Crystals that contain calcium: shear modulus, elastic constant C12, elastic constant C44 and elastic constant C33

Set: 10 crystals that contain calcium. Quantities: shear modulus, elastic constant C12, elastic constant C44 and elastic constant C33. Source: PET-OMat-S calculations in UPET 0.3.1.

```
crystal	structure	shear modulus (GPa)	C12 (GPa)	C44 (GPa)	C33 (GPa)
Ca2Hg3Ge	R-3m	13.9	44.93	14	64.7
CaGaCuP2	I-4m2	16.7	25.32	4	108.9
BaCaLi2Sb2	P-3m1	25.8	14.39	26	58.4
CaTiGa4	P6/mmm	31.1	64.23	50	78.1
CaHfCu10	P6/mmm	46.0	79.43	41	198.7
SrCaO2	P4/mmm	62.4	52.36	62	179.0
Ba3CaMn4O12	P-3m1	64.3	70.55	50	258.1
CaTa2O6	P4_2/mnm	77.3	153.62	54	373.4
CaMnFeP2	I-4m2	78.2	57.73	85	96.6
CaMgTa2N4	I-4m2	138.2	108.20	101	420.9
```

The shear modulus spans from 13.9 GPa for Ca2Hg3Ge to 138.2 GPa for CaMgTa2N4. In most cases, where the shear modulus is higher, the elastic constant C44 is higher. The trend fails for CaGaCuP2 against Ca2Hg3Ge. Shear modulus: 16.7 GPa and 13.9 GPa. Elastic constant C44: 4 GPa and 14 GPa. The elastic constant C44 of CaGaCuP2 is lower despite the higher shear modulus.